### Crystals of four elements, band gap on the k-point mesh, maximum atomic spin moment, formation energy and volume per atom

Calculated band gap on the k-point mesh, maximum atomic spin moment, formation energy and volume per atom of 12 crystals of four elements are given below. Method: PBE+U. Program: VASP 6.6.1. A gap below 0.1 eV counts as zero.

<table>
<tr><th>crystal</th><th>structure</th><th>gap on the k-point mesh (eV)</th><th>max. spin moment of an atom (μB)</th><th>formation energy (eV/atom)</th><th>volume per atom (Å³)</th></tr>
<tr><td>Ca2MnGaO5</td><td>Cc</td><td>0.00</td><td>3.89</td><td>-2.724</td><td>12.69</td></tr>
<tr><td>Gd2In6Cd2Pt</td><td>P4/mmm</td><td>0.00</td><td>6.95</td><td>-0.431</td><td>24.26</td></tr>
<tr><td>Gd3Au6PtB2</td><td>R-3m</td><td>0.00</td><td>7.04</td><td>-0.286</td><td>18.60</td></tr>
<tr><td>Hf2MnCu2F14</td><td>P1</td><td>0.00</td><td>4.63</td><td>-3.227</td><td>13.80</td></tr>
<tr><td>Eu2Mn3Cu9As7</td><td>Pm</td><td>0.00</td><td>6.71</td><td>-0.294</td><td>16.36</td></tr>
<tr><td>Ta2Mn2Co2O9</td><td>P-3c1</td><td>0.13</td><td>4.61</td><td>-2.371</td><td>11.68</td></tr>
<tr><td>VZnGeO4</td><td>Pnma</td><td>0.20</td><td>2.72</td><td>-2.021</td><td>12.01</td></tr>
<tr><td>NiAg3B3O7</td><td>P-1</td><td>0.92</td><td>1.80</td><td>-1.779</td><td>12.19</td></tr>
<tr><td>Ba5V2SbO10</td><td>Cm</td><td>1.17</td><td>1.82</td><td>-2.813</td><td>16.98</td></tr>
<tr><td>Na2VNiO4</td><td>Imma</td><td>1.81</td><td>1.76</td><td>-1.982</td><td>10.61</td></tr>
<tr><td>Na4NiTeO6</td><td>P-1</td><td>2.17</td><td>1.77</td><td>-1.808</td><td>11.95</td></tr>
<tr><td>HfMn3B2O8</td><td>Pmc2_1</td><td>2.76</td><td>4.64</td><td>-2.760</td><td>11.26</td></tr>
</table>

Similar volume per atom, different band gap on the k-point mesh: VZnGeO4 (12.01 Å³, 0.20 eV) and Na4NiTeO6 (11.95 Å³, 2.17 eV). In most cases, the larger the volume per atom, the smaller the band gap on the k-point mesh. One exception: Ba5V2SbO10, with volume per atom 16.98 Å³, has a band gap on the k-point mesh of 1.17 eV, while Ca2MnGaO5, with volume per atom 12.69 Å³, has 0.00 eV. So Ba5V2SbO10 has the larger volume per atom but its band gap on the k-point mesh is larger. Of the crystals listed, 3 contain nickel. Their mean band gap on the k-point mesh is 1.63 eV, against 0.47 eV for the others.